Crystals of space group Imm2: calculated mean nearest-neighbour distance, band gap and minimum optical phonon frequency

Below are 10 crystals of space group Imm2 with their mean nearest-neighbour distance, band gap and minimum optical phonon frequency, as calculated using VASP with LDA.

\begin{tabular}{lrrr}
\hline
crystal & mean nearest-neighbour distance (Å) & band gap (eV) & min. optical phonon at Γ (cm⁻¹) \\
\hline
TaNbSb2 & 2.76 & 0.0 & 107.5 \\
ZnCdHgTe3 & 2.70 & 0.2 & 26.6 \\
GaIn2Sb3 & 2.68 & 0.0 & 42.2 \\
ZnCdHgSe3 & 2.52 & 0.0 & 27.9 \\
Al4GaP5 & 2.35 & 1.4 & 90.3 \\
YScGaN3 & 2.17 & 0.8 & -173.0 \\
SrCaZr2O6 & 2.13 & 3.7 & -43.0 \\
SrCaSn2O6 & 2.11 & 2.3 & -58.1 \\
MgZn2O3 & 1.95 & 1.5 & 120.7 \\
P3N5 & 1.66 & 2.6 & 261.3 \\
\hline
\end{tabular}

Averaged over the 3 crystals that contain oxygen, the band gap is 2.5 eV, against 0.7 eV for the rest. Band gap and mean nearest-neighbour distance tend to move in opposite directions here, with some exceptions. Compare ZnCdHgTe3 with ZnCdHgSe3. The band gap of ZnCdHgTe3 is larger (0.2 eV against 0.0 eV), yet its mean nearest-neighbour distance (2.70 Å) is larger than that of ZnCdHgSe3 (2.52 Å). With LDA, calculated band gaps tend to come out smaller than measured values. Per the usual convention, the table gives imaginary phonon frequencies as negative numbers. Should any appear for a structure, that structure is unstable in the form listed. As a caveat, a calculation of this type cannot confirm that all of these crystals can be made. Some are known only on paper.